# Computed defect formation energy and maximum gap near the Fermi level for lithium interstitials in crystals that contain sulfur

The defect formation energy and maximum gap near the Fermi level in this table rest on calculations with PBEsol in Quantum ESPRESSO and cover 8 lithium interstitials in crystals that contain sulfur.

```
crystal     crystal structure                                                                        defect  defect formation energy (eV)  max. gap near the Fermi level (eV)
Sn2SeS3                  Imm2                                             Li interstitial, cell of 25 atoms                        -1.875                                 0.3
Cd2TeS                   P3m1  Li interstitial, −0.75% biaxial strain in the (0001) plane, cell of 37 atoms                        -0.393                                 0.3
Pb2TeS                   R-3m                                             Li interstitial, cell of 29 atoms                        -0.343                                 0.4
LiZnPS4                   I-4                                             Li interstitial, cell of 36 atoms                        -0.324                                 2.4
Zn6Te2SeS3               Pmm2                                             Li interstitial, cell of 25 atoms                         0.476                                 1.0
Zn2SeS                  P-4m2      Li interstitial, +2% biaxial strain in the (001) plane, cell of 33 atoms                         0.577                                 1.4
ZnS                  wurtzite                                             Li interstitial, cell of 37 atoms                         1.079                                 2.1
K2S              antifluorite                                             Li interstitial, cell of 25 atoms                         1.215                                 2.0
```

The 3 crystals that contain tellurium have a mean maximum gap near the Fermi level of 0.6 eV, the others a mean of 1.6 eV. A larger maximum gap near the Fermi level generally goes along with a higher defect formation energy in this table, although the trend is not strict. Against the trend, the defect formation energy of the Li interstitial in LiZnPS4 is lower than that of the Li interstitial in Zn2SeS, -0.324 eV against 0.577 eV, although its maximum gap near the Fermi level is larger, 2.4 eV against 1.4 eV.

All defects carry no charge. Their energies assume that atoms are exchanged with the pure elements.